Point defects in crystals that contain carbon: maximum shift of a host atom and defect formation energy

The maximum shift of a host atom and defect formation energy in this table came from MACE-MPA-0 calculations run in MACE, one for each of the 8 point defects in crystals that contain carbon.

| crystal | crystal structure | defect | max. shift of a host atom (Å) | defect formation energy (eV) |
|---|---|---|---|---|
| Ge11C | P3m1 | Ge vacancy (site 6 of 11), cell of 35 atoms | 0.8 | 0.9 |
| Ge3C | R3m | Ge vacancy (next to 1 C), cell of 27 atoms | 0.5 | 0.0 |
| HfC | I4/mmm | Hf vacancy, +0.5% biaxial strain in the (001) plane, cell of 31 atoms | 0.1 | 8.1 |
| C | diamond | C interstitial, cell of 33 atoms | 0.6 | 7.7 |
| Ti4GaBiC2 | P-6m2 | Bi vacancy, cell of 31 atoms | 0.2 | 0.2 |
| Ti3Ta3Si2C4 | P3m1 | Si interstitial, cell of 49 atoms | 0.8 | 1.3 |
| Si4C | C2/m | C-on-Si antisite (site 2 of 4), cell of 30 atoms | 0.4 | −1.0 |
| Si3GeC2 | C2 | C-on-Ge antisite, cell of 36 atoms | 0.4 | −1.5 |

Knowing the defect formation energy of a crystal in this set told us little about its maximum shift of a host atom.